Given: the effective electron mass and effective hole mass of 8 sheets that contain phosphorus, as calculated with PBE+D3(BJ) in VASP.

<table>
<tr><th>crystal</th><th>form</th><th>electron mass (mₑ)</th><th>hole mass (mₑ)</th></tr>
<tr><td>Ta2BiPS4O4</td><td>single layer</td><td>0.638</td><td>2.6</td></tr>
<tr><td>Pd3P2S8</td><td>3 layers</td><td>1.784</td><td>1.2</td></tr>
<tr><td>WPBr</td><td>single layer</td><td>1.402</td><td>0.6</td></tr>
<tr><td>Cd2SbPS6</td><td>single layer</td><td>0.224</td><td>0.6</td></tr>
<tr><td>GeP</td><td>2 layers</td><td>0.324</td><td>0.4</td></tr>
<tr><td>ZrPI</td><td>2 layers</td><td>0.575</td><td>0.4</td></tr>
<tr><td>Si2AsP</td><td>single layer</td><td>0.259</td><td>0.4</td></tr>
<tr><td>Zn2PI</td><td>3 layers</td><td>0.175</td><td>0.2</td></tr>
</table>

Of these, Pd3P2S8 has the largest effective electron mass (1.784 mₑ) and Zn2PI the smallest effective electron mass (0.175 mₑ). Crystals with a larger effective electron mass mostly have a larger effective hole mass. An exception: ZrPI has a larger effective electron mass than Cd2SbPS6 (0.575 mₑ against 0.224 mₑ), and still its effective hole mass of 0.4 mₑ is smaller than that of Cd2SbPS6, 0.6 mₑ.